For 9 crystals of space group Aem2 that contain oxygen, formation energy and volume per atom were calculated with MACE-MPA-0 in MACE. The table sums up what came out. Keep in mind that the mean atomic mass is taken from the formula rather than calculated.

| crystal | formation energy (eV/atom) | volume per atom (Å³) | mean atomic mass (u) |
|---|---|---|---|
| Ta3O2 | −1.509 | 13.996 | 115.0 |
| La2TeSO2 | −2.632 | 21.499 | 78.2 |
| InCuO | −0.556 | 17.356 | 64.8 |
| GaCd2AgO4 | −1.203 | 15.584 | 58.3 |
| LaLuMgO4 | −3.326 | 13.093 | 57.5 |
| LaYCuO4 | −2.714 | 13.326 | 50.8 |
| LaYMgO4 | −3.305 | 13.416 | 45.2 |
| LaMgScO4 | −3.238 | 13.117 | 38.9 |
| LaMgAlO4 | −3.043 | 13.609 | 36.3 |

In most cases a higher formation energy goes along with a larger volume per atom. GaCd2AgO4 goes against this: its formation energy is higher than that of La2TeSO2 (−1.203 eV/atom against −2.632 eV/atom), yet its volume per atom is smaller (15.584 Å³ against 21.499 Å³). Of all the crystals listed, La2TeSO2 has the largest volume per atom (21.499 Å³) and LaLuMgO4 the smallest (13.093 Å³).